For 12 tin-doped crystals that contain oxygen, the table gives distance to the site's neighbours, change in volume per atom and substitution energy. The values come from MACE-MPA-0 calculations that I run in MACE 0.3.16.

| crystal | crystal structure | defect | mean distance to neighbours (Å) | change in volume (%) | substitution energy (eV) |
|---|---|---|---|---|---|
| AlGaIn2O6 | P-6m2 | Sn-doped, cell of 30 atoms | 2.134 | 0.2 | 0.33 |
| ScGaO3 | R-3 | Sn-doped, cell of 40 atoms | 2.118 | 0.4 | 4.96 |
| InCuO2 | R-3m | Sn-doped, cell of 28 atoms | 2.134 | -0.6 | 0.07 |
| ScGa2InO6 | R3 | Sn-doped, cell of 40 atoms | 2.119 | 0.0 | -0.03 |
| ScAl2InO6 | R3 | Sn-doped, cell of 40 atoms | 2.080 | 3.0 | 4.56 |
| GaBO3 | R-3c | Sn-doped, cell of 40 atoms | 2.097 | 2.0 | 0.99 |
| Al3GaO6 | R3 | Sn-doped, cell of 40 atoms | 2.089 | 2.2 | 2.26 |
| AlAgO2 | P6_3/mmc | Sn-doped, cell of 32 atoms | 2.072 | 3.8 | 4.27 |
| KNbO3 | Amm2 | Sn-doped, cell of 40 atoms | 2.106 | -0.2 | 4.87 |
| HfO2 | P4_2/nmc | Sn-doped, cell of 24 atoms | 2.032 | 0.5 | 6.25 |
| Ba3Nb2O8 | R-3m | Sn-doped, cell of 26 atoms | 1.969 | 0.2 | 5.68 |
| Zn3GaInO6 | R3m | Sn-doped, cell of 44 atoms | 2.143 | 0.0 | 0.11 |

Of all the crystals here, Sn-doped HfO2 comes out with the highest substitution energy (6.25 eV), while Sn-doped ScGa2InO6 has the lowest (-0.03 eV). As a rule, though not a strict one, a crystal with a larger distance to the site's neighbours has a lower substitution energy. Against this tendency, Sn-doped ScGaO3 has a larger distance to the site's neighbours than Sn-doped Al3GaO6 (2.118 Å against 2.089 Å) and yet a higher substitution energy (4.96 eV against 2.26 eV). Another exception comes from Sn-doped KNbO3 and Sn-doped AlAgO2. The distance to the site's neighbours of Sn-doped KNbO3 is larger, at 2.106 Å compared with 2.072 Å for Sn-doped AlAgO2, but Sn-doped KNbO3 still shows a substitution energy of 4.87 eV, which is higher than the 4.27 eV of Sn-doped AlAgO2. Sn-doped ScGaO3 has a substitution energy of 4.96 eV and Sn-doped ScGa2InO6 one of -0.03 eV, although their distance to the site's neighbours is almost the same (2.118 Å and 2.119 Å).

The defect energies are for neutral defects, with atoms exchanged with the pure elements.